Runs with PBE in VASP give the formation energy, volume per atom, density and density of states near the Fermi level of 16 crystals that contain titanium shown below.

| crystal | formation energy (eV/atom) | volume per atom (Å³) | density (g/cm³) | DOS within 0.2 eV of the Fermi level (states/eV per atom) |
|---|---|---|---|---|
| TiTa2NbRu4 (Cmmm) | −0.393 | 15.64 | 12.0 | 0.92 |
| Hf2TiN3 (Immm) | −1.738 | 11.08 | 11.2 | 0.39 |
| TiPt3Si4 (Pm) | −0.611 | 15.52 | 10.0 | 0.57 |
| TiWGeC (R3m) | −0.364 | 13.66 | 9.6 | 0.63 |
| TiMo7 (P2/m) | −0.074 | 15.79 | 9.5 | 0.55 |
| Ti2ZnPt (P4/mmm) | −0.518 | 15.76 | 9.4 | 1.04 |
| TiMo4 (Fmmm) | −0.053 | 15.86 | 9.0 | 0.82 |
| ZrTi2Sn2Pb2 (Fmmm) | 0.020 | 23.31 | 8.5 | 0.81 |
| HfTi2N3 (P-3m1) | −1.722 | 10.34 | 8.5 | 0.37 |
| TiNb4C2N3 (R-3m) | −0.927 | 10.78 | 7.5 | 0.40 |
| ZrTi2TaSi4 (Pm) | −0.720 | 15.68 | 6.4 | 0.46 |
| Ti4NbN5 (R-3m) | −1.594 | 9.83 | 6.0 | 0.41 |
| LaTiSeO2 (P4/mmm) | −2.311 | 16.57 | 6.0 | 0.40 |
| TiVSiGe (Pmm2) | −0.330 | 14.79 | 5.6 | 0.66 |
| TiV (R-3m) | 0.195 | 15.48 | 5.3 | 1.73 |
| TiVC (R3m) | −0.559 | 12.09 | 5.1 | 0.89 |

At the top in formation energy stands TiV with 0.195 eV/atom, at the bottom LaTiSeO2 with −2.311 eV/atom. Across the table, densities of states near the Fermi level and formation energies mostly rise together.

Not every pair follows the rule. The density of states near the Fermi level of TiVC is higher than that of TiMo7, 0.89 states/eV per atom against 0.55 states/eV per atom, yet its formation energy, −0.559 eV/atom, is lower than that of TiMo7, −0.074 eV/atom. Averaged over the 4 crystals that contain nitrogen, the formation energy is −1.495 eV/atom. The others average −0.476 eV/atom.